Table of elastic constant C11, minimum direct gap, mean nearest-neighbour distance and elastic constant C12 for crystals that contain oxygen

Below are the elastic constant C11, minimum direct gap, mean nearest-neighbour distance and elastic constant C12 for 7 crystals that contain oxygen. All values were calculated with PBE+U+D3(BJ) using the unnamed plane-wave code.

\begin{tabular}{lrrrr}
\hline
crystal & C11 (GPa) & minimum direct gap (eV) & mean nearest-neighbour distance (Å) & C12 (GPa) \\
\hline
Cu3AgO2 (R-3m) & 92 & 0.29 & 1.91 & 65.95 \\
AgAu3O2 (R-3m) & 89 & 1.10 & 2.08 & 58.86 \\
GaInCu2O4 (P-3m1) & 181 & 1.59 & 1.94 & 80.01 \\
Na3AgO2 (R-3m) & 56 & 1.63 & 2.09 & 36.57 \\
AlInCu2O4 (P-3m1) & 194 & 1.90 & 1.93 & 81.27 \\
ScInCu2O4 (P-3m1) & 190 & 1.93 & 1.94 & 69.01 \\
Mg5ZnO6 (P4/mmm) & 329 & 3.72 & 2.10 & 59.02 \\
\hline
\end{tabular}

At the top of the range of mean nearest-neighbour distance is Mg5ZnO6 with 2.10 Å. At the bottom is Cu3AgO2 with 1.91 Å. In most cases, a crystal with a larger mean nearest-neighbour distance has a lower elastic constant C12. The tendency does not hold for GaInCu2O4 and Cu3AgO2: GaInCu2O4 has the larger mean nearest-neighbour distance, 1.94 Å against 1.91 Å, but a higher elastic constant C12, 80.01 GPa against 65.95 GPa.

These results say nothing about whether every crystal listed can actually be made. Some are known only on paper.